Calculated minimum direct gaps of crystals of space group Cmcm

Below are calculated values for 15 crystals of space group Cmcm. The table gives the minimum direct gaps, computed with HSE06 in the unnamed plane-wave code. Before these calculations, the structures had been relaxed with PBEsol. The calculations do not give the mean atomic mass. It is derived from the formula of each crystal.

| crystal | minimum direct gap (eV) | mean atomic mass (u) |
|---|---|---|
| Al4O5 | 1.91 | 20.9 |
| MgSeO4 | 5.27 | 27.9 |
| Si | 1.12 | 28.1 |
| KY2CuS4 | 2.03 | 51.1 |
| BaPIO2 | 3.13 | 65.4 |
| BaScIO2 | 4.16 | 68.2 |
| SrBiClO2 | 4.67 | 72.8 |
| SrZnTeO | 1.33 | 74.1 |
| SrBiBrO2 | 4.58 | 81.7 |
| BaInIO2 | 3.87 | 82.2 |
| Cs2PbO3 | 2.95 | 86.8 |
| SrBiIO2 | 4.32 | 91.1 |
| BaLuIO2 | 4.15 | 94.2 |
| Cs2PbS3 | 1.30 | 94.9 |
| BaBiIO2 | 4.31 | 101.0 |

Across these crystals, the mean atomic mass says little about the minimum direct gap. At the top of the range in minimum direct gap is MgSeO4, with 5.27 eV. At the bottom is Si, with 1.12 eV. Calculations of this kind do not tell us whether each crystal can be made. Some of them exist only on paper.